**Calculated electron affinity and minimum direct gap for films that contain tin**

The electron affinity and minimum direct gap of 19 films that contain tin follow. They were calculated with GPAW, using HSE06@PBE. The crystal structures were relaxed beforehand with a different method, PBE.

```
crystal           crystal structure                    film  electron affinity (eV)  minimum direct gap (eV)
Na4SnS4(001)                P-42_1c                   7.0 Å                   3.611                     3.03
SiGe2Sn(110)                  I-42d         6.3 Å, H-capped                   3.220                     2.02
SnSe2(110)                    I-42d                  13.4 Å                   4.731                     2.06
Cs2SnCl6(111)                 Fm-3m                   6.2 Å                   3.658                     4.22
Si4GeSn(100)                   Imm2         8.1 Å, H-capped                   3.244                     1.58
Ge2SnTe3(010)                    Cm                   6.5 Å                   4.183                     0.97
BaAg2SnSe4(010)                I222                   3.9 Å                   3.679                     2.83
Cs2SnI4Br2(110)                Imm2                   6.9 Å                   4.772                     1.69
GeSnTeSe(11-20)                 R3m                   8.5 Å                   3.850                     1.25
SnPbSeS(11-20)                  R3m                   6.4 Å                   3.845                     1.21
ZnSnO3(100)                    C2/m                  19.0 Å                   5.356                     2.26
GeSnO4(001)                  P2_1/c                   7.7 Å                   5.827                     2.80
HfSnO4(100)                    Cmmm                  10.3 Å                   5.871                     2.73
Si3Sn(010)                     Fmm2         9.7 Å, H-capped                   3.561                     1.53
Mg3Zn2Sn3O8(100)                  –  8 Å, Sn at the surface                   2.878                     2.89
SnPb2S3(110)                 I4/mmm                  11.9 Å                   3.046                     1.65
SnS(010)                       Pnma                   6.0 Å                   4.155                     1.52
SnO2(0001)                   P3_221                   8.5 Å                   5.625                     3.34
Si2Ge3Sn(100)                Pmn2_1         6.2 Å, H-capped                   2.997                     2.16
```

There is no clear link between the electron affinity and the minimum direct gap in these data.